This table gives the band gap and electron affinity of 8 single layers. All values were calculated with MS2 using GPAW 26.7.0. The crystal structures had been relaxed with rev-vdW-DF2 before these calculations.

| crystal | band gap (eV) | electron affinity (eV) |
|---|---|---|
| BN | 4.95 | 0.98 |
| Ge2TeSe | 0.62 | 3.73 |
| Ge2SeS | 1.44 | 3.32 |
| Al2Ge2S5 | 0.16 | 5.35 |
| BP | 1.23 | 3.99 |
| WSe2 | 1.66 | 3.57 |
| MoTe2 | 1.14 | 3.87 |
| MoSe2 | 1.50 | 3.96 |

Looking at the band gaps and electron affinities together, a larger band gap is mostly accompanied by a smaller electron affinity. The tendency does not hold for BP and Ge2TeSe. The band gap of BP is larger (1.23 eV, against 0.62 eV for Ge2TeSe). Its electron affinity is larger (3.99 eV, against 3.73 eV). The electron affinity ranges from 0.98 eV for BN to 5.35 eV for Al2Ge2S5.